## Crystals that contain indium compared by c-axis product of resistivity and mean free path, formation energy and density of states near the Fermi level

Below are 11 crystals that contain indium with their c-axis product of resistivity and mean free path, formation energy and density of states near the Fermi level, all computed at the r2SCAN level using the unnamed plane-wave code.

| crystal | structure | c-axis product of resistivity and mean free path (×10⁻¹⁶ Ω m²) | formation energy (eV/atom) | DOS within 0.2 eV of the Fermi level (states/eV per atom) |
|---|---|---|---|---|
| In2Cu2Au | P3m1 | 15.80 | -0.113 | 0.248 |
| BaMgIn3 | I-4m2 | 40.52 | -0.497 | 0.310 |
| InAg2Sn | P4/mmm | 10.77 | 0.091 | 0.317 |
| InCu2Ag | P-6m2 | 10.89 | 0.199 | 0.327 |
| In2Au | P4/mmm | 13.62 | -0.175 | 0.329 |
| In2AuPd2 | P3m1 | 16.82 | -0.454 | 0.375 |
| In5Ag | P4/mmm | 8.84 | 0.008 | 0.406 |
| In2CuAu | P-3m1 | 8.60 | -0.160 | 0.417 |
| In2AuSn | P-6m2 | 8.41 | -0.010 | 0.435 |
| In2Ni3Sn | P6/mmm | 7.27 | -0.215 | 0.538 |
| InNi3 | I4/mmm | 7.02 | -0.021 | 1.384 |

The largest c-axis product of resistivity and mean free path in the table belongs to BaMgIn3 (40.52 ×10⁻¹⁶ Ω m²), the smallest to InNi3 (7.02 ×10⁻¹⁶ Ω m²). As the c-axis product of resistivity and mean free path rises, the density of states near the Fermi level mostly drops, though not in every case. Compare In2AuPd2 and InAg2Sn: In2AuPd2 has the larger c-axis product of resistivity and mean free path, 16.82 ×10⁻¹⁶ Ω m² against 10.77 ×10⁻¹⁶ Ω m², yet its density of states near the Fermi level of 0.375 states/eV per atom is higher than the 0.317 states/eV per atom found for InAg2Sn.